Here are 13 magnesium-doped crystals. We calculated their distance to the site's neighbours and change in volume per atom with SevenNet-l3i5, using SevenNet.

```json
[
  {"crystal": "Ga3AlN4", "crystal structure": "Pmc2_1", "defect": "Mg-doped, cell of 32 atoms", "mean distance to neighbours (Å)": 2.05, "change in volume (%)": 1.80},
  {"crystal": "InN", "crystal structure": "wurtzite", "defect": "Mg-doped, cell of 36 atoms", "mean distance to neighbours (Å)": 2.13, "change in volume (%)": -1.03},
  {"crystal": "NaBiO3", "crystal structure": "R-3", "defect": "Mg-doped, cell of 30 atoms", "mean distance to neighbours (Å)": 2.21, "change in volume (%)": -3.44},
  {"crystal": "CdS", "crystal structure": "wurtzite", "defect": "Mg-doped, cell of 36 atoms", "mean distance to neighbours (Å)": 2.49, "change in volume (%)": -0.69},
  {"crystal": "LiCl", "crystal structure": "rock salt", "defect": "Mg-doped, cell of 54 atoms", "mean distance to neighbours (Å)": 2.52, "change in volume (%)": -0.72},
  {"crystal": "Be2GaCuSe4", "crystal structure": "I-42m", "defect": "Mg-doped, cell of 32 atoms", "mean distance to neighbours (Å)": 2.55, "change in volume (%)": 2.25},
  {"crystal": "Si10GeC", "crystal structure": "Cm", "defect": "Mg-doped, cell of 36 atoms", "mean distance to neighbours (Å)": 2.60, "change in volume (%)": 0.98},
  {"crystal": "Cu2ZnSnSe4", "crystal structure": "I-42m", "defect": "Mg-doped, cell of 32 atoms", "mean distance to neighbours (Å)": 2.61, "change in volume (%)": 1.88},
  {"crystal": "InAgSe2", "crystal structure": "I-42d", "defect": "Mg-doped, cell of 32 atoms", "mean distance to neighbours (Å)": 2.66, "change in volume (%)": 0.58},
  {"crystal": "ZnTe", "crystal structure": "zinc blende", "defect": "Mg-doped, cell of 32 atoms", "mean distance to neighbours (Å)": 2.79, "change in volume (%)": 1.00},
  {"crystal": "GaCuTe2", "crystal structure": "I-42d", "defect": "Mg-doped, +2% biaxial strain in the (001) plane, cell of 32 atoms", "mean distance to neighbours (Å)": 2.79, "change in volume (%)": 1.44},
  {"crystal": "TiAl", "crystal structure": "C2/m", "defect": "Mg-doped, cell of 36 atoms", "mean distance to neighbours (Å)": 2.90, "change in volume (%)": 0.57},
  {"crystal": "LiCd", "crystal structure": "WC type", "defect": "Mg-doped, cell of 36 atoms", "mean distance to neighbours (Å)": 3.06, "change in volume (%)": 0.30}
]
```

Which crystal has the largest distance to the site's neighbours? That's Mg-doped LiCd, at 3.06 Å. The smallest belongs to Mg-doped Ga3AlN4, at 2.05 Å. Compare the distance to the site's neighbours with the change in volume per atom. There's no clear pattern in this table. The distance to the site's neighbours of Mg-doped LiCl is 2.52 Å. For Mg-doped Be2GaCuSe4 it's 2.55 Å. Almost the same. But the change in volume per atom is -0.72 % for one and 2.25 % for the other.